Table of change in volume per atom, maximum gap near the Fermi level and distance to the site's neighbours for point defects in crystals that contain aluminium

The following 9 point defects in crystals that contain aluminium were calculated with PBEsol, using the unnamed plane-wave code. For each crystal the table shows the change in volume per atom, maximum gap near the Fermi level and distance to the site's neighbours.

| crystal | crystal structure | defect | change in volume (%) | max. gap near the Fermi level (eV) | mean distance to neighbours (Å) |
|---|---|---|---|---|---|
| AlAgS2 | P3m1 | 2.78% Te | 1.372 | 1.444 | 2.6071 |
| Al2Ru | Fddd | 6.25% Si | -0.437 | 0.283 | 2.6078 |
| Al2Ga2SnO8 | C2/m | 4.17% Cl | 4.633 | 2.481 | 2.4258 |
| YAl2N3 | P2_1/m | C-doped, cell of 24 atoms | 0.784 | 1.059 | 2.2532 |
| Al3Sb2As | P3m1 | 12.5% Te | 1.355 | 0.204 | 2.7530 |
| SrAl4O7 | C2/c | S-doped, cell of 24 atoms | 3.565 | 3.622 | 2.2690 |
| GaAlN2 | P-4m2 | Si-doped, cell of 32 atoms | -0.336 | 2.757 | 1.7826 |
| MgAl2O4 | Cmcm | 6.25% S | 7.209 | 3.825 | 2.2182 |
| NbAlO4 | C2/m | S-doped, cell of 48 atoms | 2.408 | 2.752 | 2.1969 |

The distance to the site's neighbours is largest for Al3Sb2As with 12.5% Te (2.7530 Å) and smallest for Si-doped GaAlN2 (1.7826 Å). Crystals with a larger maximum gap near the Fermi level mostly have a smaller distance to the site's neighbours, though this is a tendency and not a strict rule. The trend does not hold for Al2Ga2SnO8 with 4.17% Cl and C-doped YAl2N3. The maximum gap near the Fermi level is 2.481 eV for Al2Ga2SnO8 with 4.17% Cl and 1.059 eV for C-doped YAl2N3, while the distance to the site's neighbours is 2.4258 Å and 2.2532 Å respectively, so the distance to the site's neighbours of Al2Ga2SnO8 with 4.17% Cl is larger.